### Calculated density and volume per atom of crystals of three elements

I used the unnamed code with r2SCAN to calculate the density and volume per atom for 15 crystals of three elements. The table gives the values I obtained. The column with the mean atomic mass only depends on the formula, so it is not a calculated result.

```
crystal    structure  density (g/cm³)  volume per atom (Å³)  mean atomic mass (u)
Lu2BiP        P4/nmm             8.58                 28.54                147.47
Sc2SeO2       I4/mmm             4.52                 14.76                 40.18
Y2GaP3         P-6m2             4.40                 21.41                 56.74
MnAgO2      P6_3/mmc             6.52                 12.39                 48.70
Mg2InTl        F-43m             6.15                 24.83                 91.95
Sc4GaPt3        R-3m             9.62                 18.01                104.35
CoNi4Si10       Immm             4.97                 12.79                 38.30
LuScS2        P4/mmm             6.35                 18.56                 71.01
WSi3C4          P3m1             5.98                 10.98                 39.52
B3Sb2P        Cmc2_1             5.44                 15.62                 51.15
GeSn5C4          R3m             6.52                 18.19                 71.42
TiVSi4          C2/m             4.33                 13.49                 35.19
LiScGe        P6_3mc             4.04                 17.08                 41.51
Nb2CN           Imm2             7.87                 11.18                 52.96
AlIn2P3         Imm2             4.06                 23.84                 58.26
```

Crystals with a higher mean atomic mass mostly have a larger volume per atom as well, though this is a tendency and not a strict rule. For Sc4GaPt3 and AlIn2P3, the relation is reversed. The mean atomic mass of Sc4GaPt3 is higher (104.35 u against 58.26 u), but its volume per atom is smaller (18.01 Å³ against 23.84 Å³). The 4 crystals that contain phosphorus have a mean volume per atom of 22.35 Å³, while the others have a mean of 15.66 Å³.